### Computed maximum shift of a host atom and density of states near the Fermi level for a set of point defects in crystals that contain oxygen

Calculations with PBEsol, carried out in VASP, gave the maximum shift of a host atom and density of states near the Fermi level of 11 point defects in crystals that contain oxygen shown in the table.

| crystal | crystal structure | defect | max. shift of a host atom (Å) | DOS within 0.4 eV of the Fermi level (states/eV per atom) |
|---|---|---|---|---|
| LiAgIr2O6 | R3 | Li vacancy, cell of 39 atoms | 0.077 | 0.7 |
| BaCoO3 | P6_3/mmc | O vacancy, cell of 29 atoms | 0.149 | 0.5 |
| Ti3AlO6 | R3 | Ti vacancy (site 3 of 3), cell of 39 atoms | 0.159 | 0.5 |
| MnO2 | rutile | Mn vacancy, cell of 23 atoms | 0.176 | 0.5 |
| TiVO4 | Cmmm | O vacancy (next to 2 Ti and 1 V), cell of 23 atoms | 0.301 | 0.5 |
| Ag3O4 | P2_1/c | Ag vacancy (site 2 of 2), cell of 27 atoms | 0.320 | 0.3 |
| RhO2 | P4_2/mnm | H interstitial, cell of 25 atoms | 0.328 | 0.5 |
| ZrHfNb2O8 | I-42m | O vacancy (4-fold site), cell of 23 atoms | 0.419 | 0.3 |
| Ti2NbWO8 | Cmmm | O vacancy (next to 2 Ti and 1 W), cell of 23 atoms | 0.516 | 0.5 |
| Ba2HfNbO6 | P4/mmm | O interstitial, cell of 31 atoms | 1.088 | 0.1 |
| InAuO2 | R-3m | Au interstitial, cell of 29 atoms | 1.225 | 0.1 |

The largest maximum shift of a host atom in the set belonged to the Au interstitial in InAuO2, at 1.225 Å, while the Li vacancy in LiAgIr2O6 had the smallest maximum shift of a host atom, at 0.077 Å. In most cases, a larger maximum shift of a host atom was accompanied by a lower density of states near the Fermi level. The trend was broken by the O vacancy in Ti2NbWO8 and the Ag vacancy in Ag3O4: although the maximum shift of a host atom was larger for the O vacancy in Ti2NbWO8 (0.516 Å) than for the Ag vacancy in Ag3O4 (0.320 Å), the density of states near the Fermi level of the O vacancy in Ti2NbWO8 was higher, at 0.5 states/eV per atom against 0.3 states/eV per atom.